Below are the longitudinal speed of sound and Debye temperature of 12 crystals of three elements. The values are results of vdW-DF3-opt2 calculations carried out with Quantum ESPRESSO.

```json
[
  {"crystal": "HgCdSe2", "structure": "P-4m2", "longitudinal speed of sound (km/s)": 3.1, "elastic Debye temperature (K)": 151.0},
  {"crystal": "GaAgTe2", "structure": "P-4m2", "longitudinal speed of sound (km/s)": 3.3, "elastic Debye temperature (K)": 165.3},
  {"crystal": "GaAgSe2", "structure": "P-4m2", "longitudinal speed of sound (km/s)": 3.7, "elastic Debye temperature (K)": 194.4},
  {"crystal": "InNiSb", "structure": "half-Heusler", "longitudinal speed of sound (km/s)": 4.0, "elastic Debye temperature (K)": 248.7},
  {"crystal": "PtIrSi", "structure": "half-Heusler", "longitudinal speed of sound (km/s)": 4.9, "elastic Debye temperature (K)": 328.0},
  {"crystal": "GaInS3", "structure": "P6_3/mmc", "longitudinal speed of sound (km/s)": 5.0, "elastic Debye temperature (K)": 291.0},
  {"crystal": "InNi2Cu", "structure": "P4/mmm", "longitudinal speed of sound (km/s)": 5.1, "elastic Debye temperature (K)": 376.3},
  {"crystal": "Y3MgO", "structure": "Pm-3m", "longitudinal speed of sound (km/s)": 5.5, "elastic Debye temperature (K)": 385.2},
  {"crystal": "Zn3CdO4", "structure": "Pm-3m", "longitudinal speed of sound (km/s)": 5.8, "elastic Debye temperature (K)": 431.1},
  {"crystal": "Zn2BeS3", "structure": "Imm2", "longitudinal speed of sound (km/s)": 6.1, "elastic Debye temperature (K)": 429.4},
  {"crystal": "ZnCuO2", "structure": "P4/mmm", "longitudinal speed of sound (km/s)": 6.1, "elastic Debye temperature (K)": 440.8},
  {"crystal": "Zr2CN", "structure": "P4/mmm", "longitudinal speed of sound (km/s)": 8.3, "elastic Debye temperature (K)": 719.5}
]
```

The longitudinal speed of sound ranges from 3.1 km/s for HgCdSe2 to 8.3 km/s for Zr2CN. For most crystals in the table, a higher Debye temperature corresponds to a higher longitudinal speed of sound. PtIrSi has a higher Debye temperature than GaInS3 (328.0 K against 291.0 K), but its longitudinal speed of sound is lower (4.9 km/s against 5.0 km/s).